**Values of elastic constant C44 and volume per atom for crystals of three elements**

We calculated the elastic constant C44 and volume per atom of 12 crystals of three elements with SevenNet-l3i5+D3(BJ), using SevenNet, and collected the results in this table.

```
crystal   structure  C44 (GPa)  volume per atom (Å³)
AlNO4           I-4      25.68                 11.13
LuScF6        P-3m1      32.21                 12.93
ZnSnO3          R3m      45.00                 12.10
Sr4Sb2O      I4/mmm      14.95                 29.84
Bi2Te2S        R-3m      24.39                 30.36
MgZn5O6          R3      36.21                 12.11
GaInS2       P6_3mc       6.62                 23.99
CsRbF2       P4/mmm       2.27                 22.17
CaIn2Te4        I-4       3.73                 34.34
Zn4CdS5         R3m      20.29                 20.56
AlGaO3          R32      99.04                  9.22
InBN2         P-4m2      85.31                 10.11
```

In most cases, the crystals with a higher elastic constant C44 show a smaller volume per atom. Bi2Te2S and CsRbF2 go against the trend. With 24.39 GPa against 2.27 GPa, Bi2Te2S has the higher elastic constant C44, yet its volume per atom of 30.36 Å³ is larger than the 22.17 Å³ of CsRbF2. The elastic constant C44 ranges from 2.27 GPa for CsRbF2 up to 99.04 GPa for AlGaO3.